For 16 point defects in crystals that contain selenium, the gap between filled and empty levels, maximum shift of a host atom and defect formation energy were calculated with r2SCAN, using the unnamed plane-wave code, and are given in the following table.

```
crystal      crystal structure                                                defect  gap between filled and empty levels (eV)  max. shift of a host atom (Å)  defect formation energy (eV)
Th2SeN2                 I4/mmm                          Se vacancy, cell of 24 atoms                                      0.65                            0.1                           4.8
Pb3SeS2                   C2/m      Se-on-S antisite (site 3 of 3), cell of 36 atoms                                      0.65                            0.1                           0.0
Pb7TeSeS5                  R3m             S vacancy (site 2 of 5), cell of 41 atoms                                      0.30                            0.1                           2.4
Ge2SnTe2Se                  Cm                   Ge-on-Sn antisite, cell of 24 atoms                                      0.61                            0.1                           0.5
In5AgSe4S4               P-42m            In vacancy (next to 4 S), cell of 27 atoms                                      0.00                            0.1                           4.3
InCuSe2                  P-4m2                     Cu interstitial, cell of 33 atoms                                      0.00                            0.2                           2.0
Zn4Te2SeS                   Cm                    Te-on-S antisite, cell of 32 atoms                                      1.72                            0.2                           0.8
MgZn4Se4S                  R3m            Se vacancy (site 1 of 4), cell of 29 atoms                                      1.76                            0.4                           4.0
ZnHg3Te2Se2                 Cm  Hg vacancy (next to 1 Se and 3 Te), cell of 31 atoms                                      0.00                            0.4                           1.6
Zn3Be2SeS4                 R3m             S vacancy (site 4 of 4), cell of 39 atoms                                      1.25                            0.4                           4.0
LuTlSe2                   R-3m                     Cu interstitial, cell of 29 atoms                                      0.00                            0.5                           2.1
ScSbTe2Se                    –            Te-on-Sb antisite, sheet, cell of 35 atoms                                      0.25                            0.6                           1.3
Tl3AsSe3                   R3m                     Tl interstitial, cell of 29 atoms                                      0.00                            0.7                           0.9
ZnSe                       R3m            Se vacancy (site 2 of 4), cell of 31 atoms                                      1.59                            0.7                           4.0
Zn3Cd4SeS6                 R3m             S vacancy (site 5 of 6), cell of 41 atoms                                      1.14                            0.7                           4.2
Sn3Te2Se                 P-3m1                     Te interstitial, cell of 25 atoms                                      0.00                            0.8                           2.5
```

A relation between the gap between filled and empty levels and the defect formation energy is not apparent from these data. The 6 crystals that contain zinc have a mean gap between filled and empty levels of 1.24 eV. For the remaining crystals the mean is 0.25 eV.

The defects are neutral, and their energies refer to atoms exchanged with the pure elements.